We report the density of states near the Fermi level and Fermi velocity of 10 crystals of two elements, calculated at the LAK level with VASP. Geometry relaxation had been carried out with PBE before these calculations. No calculation enters the mean atomic mass, which is fixed by the formula.

| crystal | structure | DOS within 0.2 eV of the Fermi level (states/eV per atom) | mean atomic mass (u) | mean Fermi velocity (×10⁵ m/s) |
|---|---|---|---|---|
| Si2Sn | I4/mmm | 0.4 | 58 | 12.7 |
| NbW2 | Fmmm | 0.4 | 154 | 7.9 |
| CdAs | wurtzite | 0.5 | 94 | 6.4 |
| RuRe | P-3m1 | 0.7 | 144 | 5.7 |
| WAs2 | I4/mmm | 0.7 | 111 | 4.8 |
| CoRu2 | CdI2 type | 0.9 | 87 | 4.8 |
| CoRh | WC type | 0.7 | 81 | 4.7 |
| MgO2 | fluorite | 1.1 | 19 | 3.9 |
| IrMo3 | Pmm2 | 1.0 | 120 | 3.8 |
| NiPd3 | Cu3Au type | 1.2 | 94 | 3.0 |

The data show a tendency for Fermi velocity to be lower where density of states near the Fermi level is higher. This does not hold for CoRu2 and CoRh: CoRu2 has the higher density of states near the Fermi level (0.9 states/eV per atom against 0.7 states/eV per atom), but its Fermi velocity is higher (4.8 ×10⁵ m/s against 4.7 ×10⁵ m/s).